Calculations with PET-OMat-S+D3(BJ) in UPET were carried out for 9 crystals that contain oxygen. The table gives the resulting mean nearest-neighbour distance and density. The mean atomic mass is not a product of the calculations. It is fixed by the chemical formula.

```
crystal             mean nearest-neighbour distance (Å)  mean atomic mass (u)  density (g/cm³)
GaBiO3 (Pcca)                                     1.936                    65            7.709
BaTi2PbO6 (I4mm)                                  2.049                    54            6.858
Zr2HfTiO8 (P-1)                                   2.021                    45            6.100
K3TaNb2O9 (Cmmm)                                  2.174                    42            5.336
YInSiGeO7 (P1)                                    1.781                    38            4.797
Al6Cd4SO12 (I-43m)                                1.877                    36            3.957
K2BaMgP2O8 (P-3m1)                                1.837                    31            3.825
AlGaO3 (R3c)                                      1.889                    29            5.215
TiO2 (Pbcn)                                       1.874                    27            4.285
```

GaBiO3 shows the highest density, 7.709 g/cm³, whereas K2BaMgP2O8 shows the lowest, 3.825 g/cm³. Crystals with a higher mean atomic mass tend to have a higher density as well. The tendency does not hold for Al6Cd4SO12 and AlGaO3. Although the mean atomic mass of Al6Cd4SO12 is higher (36 u, compared with 29 u), its density of 3.957 g/cm³ is lower than the 5.215 g/cm³ of AlGaO3. Density follows from the mean atomic mass and the volume per atom. For Al6Cd4SO12 the larger volume per atom, 15.247 Å³ against 9.216 Å³ for AlGaO3, more than compensates for its heavier atoms, so Al6Cd4SO12 is the less dense. The comparison of K2BaMgP2O8 with TiO2 gives one more exception. K2BaMgP2O8 has the higher mean atomic mass (31 u, against 27 u for TiO2), while its density of 3.825 g/cm³ is nonetheless lower than the 4.285 g/cm³ found for TiO2. K2BaMgP2O8 has heavier atoms than TiO2, yet it is less dense. The reason is the volume per atom, 13.325 Å³ for K2BaMgP2O8 and 10.317 Å³ for TiO2, which outweighs the difference in mass.